Values of band gap, electron affinity and ionisation energy were calculated for 9 films that contain tellurium using HSE03 in VASP and are tabulated here. Geometries come from a prior relaxation with PBEsol.

```
crystal          crystal structure                    film  band gap (eV)  electron affinity (eV)  ionisation energy (eV)
Zn2TeS(11-20)                 P3m1                   4.0 Å          3.692                     2.6                   6.337
Cd2TeS(11-20)                    –  8 Å, Te at the surface          2.577                     3.5                   6.094
CdTe(10-10)               wurtzite                   7.9 Å          2.010                     3.6                   5.615
Ag6TeO6(11-20)                 R-3                  10.3 Å          1.134                     4.5                   5.589
Hg3Te2Se(100)                I-4m2                   6.8 Å          1.096                     4.2                   5.284
Te2Se(100)                      C2                  10.8 Å          0.937                     4.1                   4.987
HgTe(10-10)               wurtzite                  16.0 Å          0.624                     4.5                   5.121
GeSnTeSe(11-20)                R3m                   6.3 Å          0.551                     4.1                   4.652
GeSnTe2(010)                    Cm                   6.4 Å          0.473                     4.2                   4.638
```

- Of the crystals in the table, Zn2TeS(11-20) has the largest band gap, at 3.692 eV, and GeSnTe2(010) has the smallest band gap, at 0.473 eV.
- Crystals with a larger band gap tend to have a higher ionisation energy as well, though not without exception.
- The tendency does not hold for Te2Se(100) and HgTe(10-10). Although Te2Se(100) has a larger band gap (0.937 eV against 0.624 eV), its ionisation energy is lower (4.987 eV against 5.121 eV).